# Worked example: basal-plane Drude plasma energy and minimum optical phonon frequency of crystals of space group I-4m2

Below you will find 15 crystals of space group I-4m2, together with their basal-plane Drude plasma energy and minimum optical phonon frequency. These numbers were calculated using the unnamed plane-wave code and PBEsol.

| crystal | basal-plane Drude plasma energy (eV) | min. optical phonon at Γ (cm⁻¹) |
|---|---|---|
| InAgAu2 | 7.9 | 70.41 |
| PdSiGe | 7.1 | 126.36 |
| Cu2AgPt | 6.5 | 134.50 |
| PdPtGe | 5.6 | 125.26 |
| AlCuPt2 | 4.8 | 115.78 |
| VWC | 4.5 | 125.22 |
| TiCu2Ag | 4.3 | 143.36 |
| AlCuRu2 | 4.3 | 158.23 |
| HfPdRuSi2 | 4.2 | 94.75 |
| HfNiRuSi2 | 4.0 | 116.44 |
| Ti2Mo2CN | 3.5 | 136.27 |
| Cu2AgIr | 3.2 | 130.06 |
| Cu2AgRu | 2.9 | 141.03 |
| NbAl2Ru | 2.8 | 139.21 |
| TiSiC | 2.8 | -179.83 |

Of the crystals in the table, AlCuRu2 has the highest minimum optical phonon frequency, at 158.23 cm⁻¹, and TiSiC has the lowest, at -179.83 cm⁻¹. There is no clear link between the minimum optical phonon frequency and the basal-plane Drude plasma energy among these crystals. If you spot a negative frequency among the phonons below, do not treat it as an ordinary number. It marks an imaginary frequency, which shows that this arrangement of atoms is not stable.